Results for the lattice parameter a, shear modulus and elastic constant C11 of crystals with the fcc structure

For 8 crystals with the fcc structure, the lattice parameter a, shear modulus and elastic constant C11 were computed at the vdW-DF-cx level with VASP 6.6.1. The values are given in the table.

| crystal | a (Å) | shear modulus (GPa) | C11 (GPa) |
|---|---|---|---|
| Ni | 3.4708 | 102.0 | 304 |
| Rh | 3.7845 | 171.1 | 463 |
| Cu | 3.5822 | 56.2 | 195 |
| Al | 4.0290 | 33.7 | 119 |
| Pt | 3.9297 | 63.7 | 349 |
| Co | 3.4683 | 112.0 | 319 |
| Ir | 3.8455 | 238.1 | 631 |
| Pd | 3.8814 | 51.8 | 241 |

Across the table, the shear modulus and the elastic constant C11 mostly increased together. Against this tendency, the shear modulus of Ni (102.0 GPa) exceeded that of Pt (63.7 GPa), while the elastic constant C11 of Ni, at 304 GPa, was lower than that of Pt, at 349 GPa. The extremes of the shear modulus were 238.1 GPa for Ir and 33.7 GPa for Al.